Calculated band gap and electron affinity of films that contain oxygen

We report the band gap and electron affinity of 6 films that contain oxygen. The values were obtained from HSE06@PBE calculations in GPAW 26.7.0. All structures were first relaxed with PBEsol, a method other than the one used here.

```
crystal,crystal structure,film,band gap (eV),electron affinity (eV)
Nb2O5(010),Pmmn,19.3 Å,3.03,3.935
SiO2(100),P4_32_12,7.5 Å,7.61,1.792
Ta2ZnO6(001),C2,5.8 Å,5.50,1.774
GeSnO4(010),Cmmm,6.6 Å,2.85,6.192
HfSiO4(110),I4_1/amd,4.6 Å,5.79,3.329
HfGeO4(100),Cmmm,13.1 Å,2.93,6.259
```

Across the table, the band gap spans from 2.85 eV for GeSnO4(010) up to 7.61 eV for SiO2(100). A larger electron affinity generally goes with a smaller band gap, although not in every case. SiO2(100) and Ta2ZnO6(001) run against this tendency. SiO2(100) has the larger electron affinity of the two (1.792 eV against 1.774 eV), yet its band gap is larger (7.61 eV against 5.50 eV). SiO2(100) and Ta2ZnO6(001) match closely in electron affinity (1.792 eV, 1.774 eV) but not in band gap (7.61 eV, 5.50 eV).